Calculations with PET-OMat-S in UPET were performed for 6 crystals of space group Fmmm that contain palladium, and the resulting volume per atom, formation energy and density are collected in the table below. It should be noted that the mean atomic mass is taken from the formula rather than from the calculations.

```
crystal,volume per atom (Å³),formation energy (eV/atom),mean atomic mass (u),density (g/cm³)
Pd3PtS4,19.25,-0.410,80,6.9
PdPt3S4,19.10,-0.429,102,8.9
Fe2Pd,13.22,0.013,73,9.1
CoPdB,10.47,-0.012,59,9.3
Co7Pd,11.50,0.047,65,9.4
Mn2Fe3Pd7,14.55,-0.110,85,9.7
```

The volume per atom ranges from 10.47 Å³ for CoPdB to 19.25 Å³ for Pd3PtS4. Crystals with a higher mean atomic mass mostly have a larger volume per atom as well. PdPt3S4 and Pd3PtS4 run against this tendency. Although PdPt3S4 has the higher mean atomic mass (102 u, compared with 80 u for Pd3PtS4), its volume per atom of 19.10 Å³ is smaller than the 19.25 Å³ of Pd3PtS4.